## Calculated formation energy, transverse speed of sound and shear modulus of crystals of two elements

This section records the formation energy, transverse speed of sound and shear modulus calculated for 19 crystals of two elements. All values came from PBEsol calculations carried out in VASP 6.6.1.

| crystal | structure | formation energy (eV/atom) | transverse speed of sound (km/s) | shear modulus (GPa) |
|---|---|---|---|---|
| AlN | zinc blende | -1.498 | 6.07 | 119.53 |
| PdP2 | Pa-3 | -0.487 | 3.94 | 94.03 |
| SnC | wurtzite | 0.748 | 3.63 | 90.13 |
| NiRu3 | Pmm2 | 0.089 | 3.59 | 152.72 |
| ZrCo2 | cubic Laves | -0.366 | 3.31 | 97.08 |
| Co3Pd | Cu3Au type | 0.077 | 3.27 | 108.42 |
| NaNi2 | cubic Laves | 0.314 | 3.12 | 55.99 |
| AlCu | NiAs type | -0.026 | 3.08 | 53.80 |
| YZn5 | P6/mmm | -0.314 | 2.87 | 58.51 |
| Ni7Sb | Fm-3m | -0.054 | 2.84 | 78.00 |
| PdIr | Pmmm | 0.052 | 2.75 | 131.44 |
| CoW | Pmma | 0.020 | 2.58 | 105.61 |
| Zr5Se4 | I4/m | -1.223 | 2.44 | 39.52 |
| Nb3W | P2/m | -0.029 | 1.99 | 44.79 |
| NiBi | NiAs type | -0.058 | 1.94 | 44.16 |
| BaIn3 | Cu3Au type | -0.293 | 1.86 | 23.26 |
| LaPd | Cmcm | -0.771 | 1.54 | 19.60 |
| Cs2Te3 | Cmc2_1 | -0.751 | 1.32 | 8.79 |
| Cs2Se3 | Cmc2_1 | -0.838 | 1.24 | 7.18 |

- The highest shear modulus in the table was that of NiRu3 (152.72 GPa), and the lowest was that of Cs2Se3 (7.18 GPa).
- The table showed a tendency for the shear modulus to be higher in crystals where the transverse speed of sound was higher.
- Compared with PdIr, SnC had a higher transverse speed of sound, 3.63 km/s against 2.75 km/s, and yet a lower shear modulus, 90.13 GPa against 131.44 GPa, contrary to the tendency.
- The crystals SnC and NiRu3 had nearly the same transverse speed of sound (3.63 km/s and 3.59 km/s) but clearly different values of shear modulus (90.13 GPa and 152.72 GPa).